# Summary of computed density of states near the Fermi level, formation energy and mean nearest-neighbour distance for crystals that contain niobium

Calculations with TPSS, carried out in VASP, gave the density of states near the Fermi level, formation energy and mean nearest-neighbour distance of 16 crystals that contain niobium shown in the table.

| crystal | structure | DOS within 0.2 eV of the Fermi level (states/eV per atom) | formation energy (eV/atom) | mean nearest-neighbour distance (Å) |
|---|---|---|---|---|
| TaNb | P4/mmm | 1.171 | 0.175 | 2.7609 |
| TaNbP2 | P4/mmm | 0.709 | −0.515 | 2.5264 |
| TaNb2Mo3 | P4/mmm | 0.608 | −0.152 | 2.7837 |
| TaNbN | P4/nmm | 0.597 | −0.726 | 2.2391 |
| Ti3NbSi4 | Pmmm | 0.575 | −0.540 | 2.5962 |
| TaNbCN | P-6m2 | 0.521 | −0.769 | 2.2321 |
| NbSi | Cmmm | 0.514 | −0.368 | 2.5983 |
| TaNb2CN2 | P-3m1 | 0.428 | −0.907 | 2.1968 |
| HfTaNbN3 | P3m1 | 0.418 | −1.244 | 2.2142 |
| Zr2NbN3 | P-3m1 | 0.381 | −1.558 | 2.2643 |
| TaNb3C4 | Pm-3m | 0.353 | −0.622 | 2.2497 |
| ZrHfNb2N4 | P3m1 | 0.292 | −1.432 | 2.2364 |
| KNbCdWO6 | F-43m | 0.289 | −1.965 | 2.1412 |
| ZrNb2VN4 | P3m1 | 0.270 | −1.200 | 2.1852 |
| NbAlC2 | P4/mmm | 0.231 | −0.173 | 2.1921 |
| Sr2TiNbO6 | P4/mmm | 0.219 | −3.081 | 2.1577 |

With 1.171 states/eV per atom, TaNb showed the highest density of states near the Fermi level of all entries. At the other end, the density of states near the Fermi level of Sr2TiNbO6 was 0.219 states/eV per atom. When the crystals were compared pairwise, the one with the higher density of states near the Fermi level usually also had the larger mean nearest-neighbour distance. The trend was broken by TaNbCN and Zr2NbN3: although the density of states near the Fermi level was higher for TaNbCN (0.521 states/eV per atom) than for Zr2NbN3 (0.381 states/eV per atom), the mean nearest-neighbour distance of TaNbCN was smaller, at 2.2321 Å against 2.2643 Å. A further exception was found for TaNbN and NbSi. Although the density of states near the Fermi level of TaNbN was higher (0.597 states/eV per atom vs. 0.514 states/eV per atom), its mean nearest-neighbour distance of 2.2391 Å was smaller than the 2.5983 Å of NbSi. The mean density of states near the Fermi level was 0.601 states/eV per atom among the 8 crystals that contain tantalum and 0.346 states/eV per atom among those that did not.